### Table of substitution energy, distance to the site's neighbours, change in volume per atom and density of states near the Fermi level for point defects in crystals that contain silicon

The table lists the substitution energy, distance to the site's neighbours, change in volume per atom and density of states near the Fermi level of 19 point defects in crystals that contain silicon, calculated with r2SCAN in the unnamed code.

```
crystal     crystal structure                                                                defect  substitution energy (eV)  mean distance to neighbours (Å)  change in volume (%)  DOS within 0.4 eV of the Fermi level (states/eV per atom)
MoSiC2                 P6_3mc                                            Al-doped, cell of 32 atoms                      0.10                           2.0011                  0.84                                                      0.407
Pt2Si3               P6_3/mmc                                            Fe-doped, cell of 30 atoms                      0.89                           2.3512                 −1.88                                                      0.266
HfNi2Si2               I4/mmm                                            Ag-doped, cell of 25 atoms                      2.27                           2.3999                  2.43                                                      0.482
CaSi2                    R-3m  Ga-doped, −1.2% biaxial strain in the (0001) plane, cell of 48 atoms                      0.14                           2.4357                 −0.09                                                      0.145
TiReSi                  P-62m                                            Mo-doped, cell of 27 atoms                      0.56                           2.4858                  0.52                                                      0.318
Si3Sn                    R-3m                                            In-doped, cell of 32 atoms                      0.28                           2.5436                 −0.20                                                      0.079
CoNi3Si4                   R3                                            Ga-doped, cell of 32 atoms                     −0.23                           2.5781                  0.63                                                      0.283
Si2Ge5Sn                 P3m1                                            Tl-doped, cell of 32 atoms                      0.72                           2.5971                 −0.14                                                      0.075
ZrWMo2Si4                Pmm2                                            Ta-doped, cell of 32 atoms                     −0.56                           2.6044                  0.03                                                      0.457
Rh3Si2                  P-3m1                                            Co-doped, cell of 30 atoms                      1.08                           2.6178                 −1.01                                                      0.232
MoSi2                  I4/mmm                                            Al-doped, cell of 27 atoms                      0.13                           2.6389                  0.59                                                      0.195
Sc2AlSi2               P4/mbm                                            Ge-doped, cell of 30 atoms                      0.98                           2.6592                  0.12                                                      0.397
Ti3MoSi4                 Pmmm   Fe-doped, −1.5% biaxial strain in the (010) plane, cell of 32 atoms                      0.50                           2.6886                 −1.17                                                      0.573
Ti3SiC2              P6_3/mmc                                            As-doped, cell of 48 atoms                     −0.36                           2.6965                  0.16                                                      0.312
ThRh2Si2               I4/mmm                                            Bi-doped, cell of 25 atoms                      2.54                           2.6990                  3.64                                                      0.543
Si2Ge3Sn                 P3m1                                            Bi-doped, cell of 24 atoms                      1.10                           2.7119                  1.46                                                      0.153
Zr2HfTiSi4                 Pm                                            Na-doped, cell of 32 atoms                      3.35                           2.7561                  0.52                                                      0.363
Hf3Si2                 P4/mbm                                            As-doped, cell of 30 atoms                     −0.40                           2.7611                  0.26                                                      0.598
TiWSiGe                  Pmm2                                            Ta-doped, cell of 32 atoms                     −0.59                           2.8381                  0.67                                                      0.424
```

The density of states near the Fermi level does not follow the substitution energy in any clear way here. Defect energies are given for neutral defects, with atoms exchanged with the pure elements.